Results for point defects in crystals that contain indium: defect formation energy and maximum shift of a host atom

Calculations with MACE-MPA-0+D3(BJ) in MACE 0.3.16 were carried out for 9 point defects in crystals that contain indium, and the resulting defect formation energy and maximum shift of a host atom are collected below.

| crystal | crystal structure | defect | defect formation energy (eV) | max. shift of a host atom (Å) |
|---|---|---|---|---|
| TaInO4 | P2/c | Ta-on-In antisite, cell of 24 atoms | -1.59 | 0.165 |
| Sc3InN4 | Pmmm | Sc vacancy (site 2 of 2), cell of 31 atoms | 7.96 | 0.123 |
| InN | wurtzite | O interstitial, cell of 37 atoms | 0.41 | 0.609 |
| Al2InP3 | P3m1 | P-on-In antisite, −2.4% biaxial strain in the (0001) plane, cell of 24 atoms | 1.11 | 0.184 |
| In2O3 | Ia-3 | In vacancy (site 2 of 2), cell of 39 atoms | 3.63 | 0.223 |
| Sc3In2N5 | C2/m | Li interstitial, cell of 31 atoms | 1.88 | 0.272 |
| AlGa2In5Sb8 | Amm2 | Li interstitial, cell of 33 atoms | -0.39 | 0.097 |
| GaInCu2O4 | P-3m1 | Cu vacancy, cell of 31 atoms | 0.83 | 0.056 |
| Ga3InSe3S | P3m1 | Ga interstitial, cell of 33 atoms | 0.52 | 0.226 |

For the crystals listed, the defect formation energy shows no clear dependence on the maximum shift of a host atom.

The energies listed are for neutral defects, with the pure elements as the source and sink of atoms.